## Defect formation energy, maximum shift of a host atom and outward shift of the neighbours for point defects in crystals that contain niobium

MACE calculations with MACE-MPA-0 gave the defect formation energy, maximum shift of a host atom and outward shift of the neighbours of the 9 point defects in crystals that contain niobium tabulated below.

| crystal | crystal structure | defect | defect formation energy (eV) | max. shift of a host atom (Å) | mean outward shift of neighbours (Å) |
|---|---|---|---|---|---|
| TaNb3Sb4 | Pmm2 | Ta vacancy, cell of 31 atoms | −0.18 | 0.16 | −0.14 |
| HfTaNb2N4 | P3m1 | Ta-on-Hf antisite, cell of 32 atoms | 1.53 | 0.03 | −0.02 |
| Ba2ZrNbO6 | Fm-3m | Ba vacancy, cell of 29 atoms | 1.90 | 0.11 | 0.06 |
| Nb2Al3Ni | P6_3/mmc | Al vacancy, cell of 35 atoms | 2.42 | 0.19 | −0.04 |
| TaNbAsP | Imm2 | As-on-Ta antisite, cell of 36 atoms | 3.01 | 0.10 | 0.02 |
| TaNbAs2 | Imm2 | As vacancy (next to 2 Nb and 4 Ta), −2.4% biaxial strain in the (001) plane, cell of 35 atoms | 3.19 | 0.12 | −0.07 |
| Nb4AsP3 | Pmm2 | P vacancy (site 3 of 3), cell of 31 atoms | 3.53 | 0.05 | 0.03 |
| K2TaNbO6 | Pm | O vacancy (site 1 of 5), cell of 29 atoms | 5.19 | 0.15 | 0.07 |
| HfTi2NbO8 | Cm | Ti vacancy (site 2 of 2), cell of 35 atoms | 6.47 | 0.30 | 0.21 |

The defect formation energy mostly follows the outward shift of the neighbours, being higher in crystals whose outward shift of the neighbours is larger. The tendency fails for the Ba vacancy in Ba2ZrNbO6 compared with the As vacancy in TaNbAs2: outward shift of the neighbours 0.06 Å against −0.07 Å, yet defect formation energy 1.90 eV against 3.19 eV, so its defect formation energy is lower despite its larger outward shift of the neighbours. The highest defect formation energy belongs to the Ti vacancy in HfTi2NbO8 (6.47 eV), the lowest defect formation energy to the Ta vacancy in TaNb3Sb4 (−0.18 eV).